## The transverse speed of sound, minimum optical phonon frequency and Poisson's ratio of crystals that contain arsenic

Calculations with PBEsol in the unnamed plane-wave code give the transverse speed of sound, minimum optical phonon frequency and Poisson's ratio of 7 crystals that contain arsenic, collected in the table.

```
crystal       structure  transverse speed of sound (km/s)  min. optical phonon at Γ (cm⁻¹)  Poisson's ratio
MgSiAsP      I2_12_12_1                              3.13                             90.3             0.31
PtSbAs            P2_13                              2.65                             83.2             0.27
Al3As2P          Cmc2_1                              3.49                             74.2             0.28
Al2BSb2As            Cm                              3.03                             67.1             0.25
Ca3Ag3SbAs2       P-62m                              2.54                             64.3             0.25
Ga4SbAsP2            Cm                              2.97                             49.9             0.24
Al3Sb5As4P4          P1                              1.79                             41.1             0.21
```

- The minimum optical phonon frequency spans from 41.1 cm⁻¹ for Al3Sb5As4P4 to 90.3 cm⁻¹ for MgSiAsP.
- Crystals with a higher minimum optical phonon frequency tend to have a higher Poisson's ratio as well.
- The trend does not hold for PtSbAs and Al3As2P. Although the minimum optical phonon frequency of PtSbAs is higher (83.2 cm⁻¹ versus 74.2 cm⁻¹), its Poisson's ratio, 0.27, is lower than that of Al3As2P, 0.28.